# Crystals of space group R-3: shear modulus, effective electron mass and lattice parameter a

For 6 crystals of space group R-3, we compute the shear modulus, effective electron mass and lattice parameter a with rVV10, using the unnamed plane-wave code, and collect the results in the table below.

```
crystal	shear modulus (GPa)	electron mass (mₑ)	a (Å)
ScSiSe3	19	0.96	6.57
MgAsSe3	16	0.59	6.60
ZnSiSe3	17	0.06	6.42
La2MnCdO6	35	1.60	5.85
CdAsSe3	14	0.12	6.74
SiBiTe3	14	0.10	7.44
```

As a rule, the table shows a smaller lattice parameter a for crystals whose shear modulus is higher. ScSiSe3 does not follow this trend. Its shear modulus is higher than that of ZnSiSe3 (19 GPa against 17 GPa), but its lattice parameter a is larger (6.57 Å against 6.42 Å).